### Electron affinity, minimum direct gap and ionisation energy for films that contain gallium

The data set covers 16 films that contain gallium. Their electron affinity, minimum direct gap and ionisation energy are computed values, from r2SCAN calculations run in GPAW. All structures were relaxed with PBE in an earlier step, and were not relaxed again for these calculations.

| crystal | crystal structure | film | electron affinity (eV) | minimum direct gap (eV) | ionisation energy (eV) |
|---|---|---|---|---|---|
| GaAs(110) | zinc blende | 6.1 Å | 4.7 | 1.213 | 5.29 |
| Ga4SbAs2P(010) | Cm | 8.2 Å | 3.9 | 1.506 | 5.20 |
| GaAlP2(11-20) | P3m1 | 3.9 Å | 3.7 | 2.546 | 6.13 |
| Ga5SbAs4(010) | Cm | 4.1 Å | 3.8 | 1.914 | 5.42 |
| Al4GaP5(100) | I-4 | 17.4 Å | 4.6 | 1.446 | 5.81 |
| AlGaAsN(11-20) | P3m1 | 5.4 Å | 4.6 | 1.075 | 5.34 |
| GaAlN2(11-20) | P3m1 | 9.5 Å | 3.3 | 2.740 | 6.07 |
| AlGa2As2P(11-20) | P3m1 | 8.0 Å | 4.0 | 1.808 | 5.51 |
| GaCuSe2(110) | I-42d | 8.0 Å | 4.1 | 1.244 | 5.32 |
| GaP(10-10) | wurtzite | 6.7 Å | 3.8 | 1.961 | 5.60 |
| AlGa2In3As3P3(10-10) | P31m | 18.5 Å | 3.9 | 1.070 | 5.01 |
| GaAlAs2(11-20) | R3m | 8.1 Å | 4.0 | 1.762 | 5.47 |
| AgGaS2(110) | I-42d | 10.2 Å | 4.2 | 1.980 | 6.19 |
| GaInAsP(11-20) | R3m | 8.3 Å | 3.8 | 1.552 | 5.39 |
| Ga3AlN4(010) | Cm | 4.8 Å | 4.0 | 1.780 | 5.76 |
| GaCuTe2(110) | I-42d | 6.5 Å | 4.4 | 1.033 | 5.12 |

The values of ionisation energy span from 5.01 eV (AlGa2In3As3P3(10-10)) up to 6.19 eV (AgGaS2(110)). There is a broad tendency for a larger minimum direct gap to go with a higher ionisation energy.

Ga5SbAs4(010) and Al4GaP5(100) go against this tendency. The minimum direct gap of Ga5SbAs4(010) is larger (1.914 eV compared with 1.446 eV), but its ionisation energy, at 5.42 eV, is lower than the 5.81 eV of Al4GaP5(100). Averaged over the 8 entries that contain arsenic, the ionisation energy is 5.33 eV, compared with 5.75 eV for the rest.